# Crystals that contain selenium: calculated volume per atom, density and formation energy

For 10 crystals that contain selenium, the volume per atom, density and formation energy were calculated with MACE-MPA-0 using MACE 0.3.16, and the values are given below.

```
crystal             volume per atom (Å³)  density (g/cm³)  formation energy (eV/atom)
ZnPb2Se2S (I-4m2)                 32.745              5.7                       -0.45
Ca8MgCdSe10 (P3m1)                31.383              3.3                       -1.69
ZnCdSe2 (P3m1)                    26.873              5.2                       -0.66
Ge3PbSe2S2 (Imm2)                 25.393              5.3                       -0.28
Zr4CuAuSe8 (F-43m)                24.541              6.1                       -1.07
TiSn3Se2S6 (Cm)                   23.875              4.4                       -0.57
Cu3AsSe4 (P-43m)                  22.323              5.4                       -0.15
PdSbSe (P2_13)                    21.788              7.8                       -0.42
Na3SeS2 (P4/mmm)                  20.178              2.9                       -0.61
Y3BiSe2O4 (Amm2)                  18.253              6.3                       -2.62
```

Across these crystals, the formation energy gives no clear indication of the density. The lowest formation energy was calculated for Y3BiSe2O4 and the highest for Cu3AsSe4, with values of -2.62 eV/atom and -0.15 eV/atom respectively.